The table lists the volume per atom and formation energy of 16 crystals that contain platinum, all calculated with MACE-MPA-0 in MACE.

| crystal | structure | volume per atom (Å³) | formation energy (eV/atom) |
|---|---|---|---|
| Co2Pt | CdI2 type | 12.952 | 0.010 |
| PtS2 | Pa-3 | 17.172 | -0.095 |
| Pt3Ge2 | Cmcm | 16.424 | -0.441 |
| Pt2RhIrO8 | Immm | 11.162 | -0.777 |
| Hf2CuPt | P4/mmm | 17.818 | -0.570 |
| PtRh | P4/mmm | 14.851 | -0.019 |
| LiPt | WC type | 14.355 | -0.618 |
| PdPtS2 | I4_122 | 19.203 | -0.431 |
| Hg2Pt2O7 | Fd-3m | 12.681 | -0.563 |
| Pd5Pt3Si4 | P3m1 | 15.380 | -0.605 |
| AlFePtRh | Pmmm | 14.045 | -0.589 |
| NiPtW | Imm2 | 14.130 | -0.249 |
| ZrPtSi | Pnma | 16.593 | -1.172 |
| Fe4Co2NiPt | C2/m | 12.246 | -0.041 |
| Mn2CoNi12Pt | I4/mmm | 11.532 | -0.058 |
| Mn2PtRuP2 | Pmn2_1 | 13.824 | -0.507 |

We see no clear link between the formation energy and the volume per atom here. Splitting the table, we find a mean formation energy of -0.030 eV/atom among the 3 crystals that contain cobalt and -0.510 eV/atom among the remaining ones.